Calculated band gap and effective hole mass for crystals of space group C2/m

Calculated band gap and effective hole mass are given for 8 crystals of space group C2/m. The calculations were done with PBE in CP2K 2026.2. A separate method, r2SCAN, was used earlier to relax the structures. The mean atomic mass is fixed by the formula. It is not obtained from the calculations.

| crystal | band gap (eV) | hole mass (mₑ) | mean atomic mass (u) |
|---|---|---|---|
| SrCaZn4P4 | 0.868 | 0.2 | 51.3 |
| Zn2Pb3Te4Se | 0.331 | 0.4 | 134.2 |
| TaPb2BiO6 | 1.710 | 0.5 | 90.0 |
| Y3Ga4N7 | 1.560 | 0.6 | 46.0 |
| Y3Al4N7 | 1.174 | 0.6 | 33.8 |
| LaTaPb2O6 | 1.886 | 0.9 | 83.0 |
| Mg4Zn3O7 | 2.244 | 1.4 | 29.0 |
| Ba4NbInO8 | 2.590 | 1.7 | 63.2 |

At the top of the range in band gap stands Ba4NbInO8, with 2.590 eV. At the bottom stands Zn2Pb3Te4Se, with 0.331 eV. On the whole, the effective hole mass is larger in crystals whose band gap is larger. The trend is not without exceptions. TaPb2BiO6 is an exception. Its band gap is larger than that of Y3Al4N7 (1.710 eV against 1.174 eV). Yet its effective hole mass, 0.5 mₑ, is smaller than that of Y3Al4N7, 0.6 mₑ. If only the 4 crystals that contain oxygen are taken, the mean band gap is 2.107 eV. For the others, the mean is 0.983 eV.